**Calculated surface energy, ionisation energy and minimum direct gap of films that contain thallium**

The table lists the calculated surface energy, ionisation energy and minimum direct gap of 12 films that contain thallium. All values were obtained with PBEsol in GPAW.

| crystal | crystal structure | film | surface energy (J/m²) | ionisation energy (eV) | minimum direct gap (eV) |
|---|---|---|---|---|---|
| ZnTl2GeSe4(100) | I-42m | 7.9 Å | 0.255 | 5.62 | 0.93 |
| TlBr(110) | rock salt | 4.6 Å | 0.116 | 5.74 | 3.41 |
| BaTlSiH(11-20) | P3m1 | 9.0 Å | 0.717 | 3.79 | 0.67 |
| TlBiTeSe(11-20) | R3m | 4.4 Å | 0.277 | 4.79 | 1.28 |
| TlBiCl4(010) | Cmmm | 15.2 Å | 0.032 | 6.34 | 1.69 |
| Tl3AsSe3(11-20) | R3m | 14.6 Å | 0.257 | 4.63 | 0.82 |
| InTlS2(11-20) | P6_3/mmc | 7.7 Å | 0.348 | 5.36 | 1.37 |
| TlAgSe2(11-20) | R3m | 6.5 Å | 0.278 | 5.28 | 0.21 |
| NaTlF2(11-20) | R-3m | 3.5 Å | 0.161 | 5.96 | 4.13 |
| RbTlO(100) | P4/nmm | 5.1 Å | 0.129 | 3.70 | 1.58 |
| InTlSe2(101) | I4/mcm | 5.2 Å | 0.241 | 4.70 | 1.52 |
| AlInTl2Se4(100) | I-42m | 4.0 Å | 0.230 | 5.59 | 1.12 |

The surface energies and minimum direct gaps in the table are broadly anticorrelated: crystals with a higher surface energy mostly show a smaller minimum direct gap. An exception to this trend is InTlS2(11-20): its surface energy is higher than that of ZnTl2GeSe4(100) (0.348 J/m² vs 0.255 J/m²), yet its minimum direct gap is larger (1.37 eV vs 0.93 eV). The minimum direct gap ranges from 0.21 eV for TlAgSe2(11-20) to 4.13 eV for NaTlF2(11-20). Among the crystals in the table, 6 contain selenium. Their mean minimum direct gap is 0.98 eV, while that of the others is 2.14 eV.